## How crystals of space group P4/mmm differ in volume per atom and density

Here are 13 crystals of space group P4/mmm, with their volume per atom and density as calculated with PET-OMat-S using UPET. The mean atomic mass is not a result of the calculations. It follows directly from the chemical formula.

```
crystal     volume per atom (Å³)  mean atomic mass (u)  density (g/cm³)
Cs2GaAuI6                 40.628                129.39             5.29
Mg4SiGe                   21.700                 32.99             2.52
Na2ClF                    18.751                 25.11             2.22
HfNbCr2Mo4                15.542                 94.90            10.14
PdIrSi2                   13.901                 88.70            10.60
TaCu6W                    13.568                 93.26            11.41
KGdMo2O6                  13.136                 48.42             6.12
ZnCu                      12.955                 64.46             8.26
Al4CoNiRh2                12.782                 53.92             7.00
Fe2CoPd                   12.677                 69.26             9.07
ScPb2PO6                  12.398                 58.63             7.85
Nd2VCrO6                  12.004                 48.74             6.74
Al4GaCo5                  11.663                 47.23             6.72
```

TaCu6W tops the list for density with 11.41 g/cm³, while Na2ClF comes last with 2.22 g/cm³. As a rule, density and mean atomic mass rise together in this table. ZnCu and Cs2GaAuI6 go against this tendency. ZnCu has the higher density (8.26 g/cm³ against 5.29 g/cm³), yet its mean atomic mass is lower than that of Cs2GaAuI6: 64.46 u compared with 129.39 u. The explanation is space. Each atom of Cs2GaAuI6 occupies 40.628 Å³, compared with 12.955 Å³ in ZnCu, and that more than offsets the greater mass of its atoms.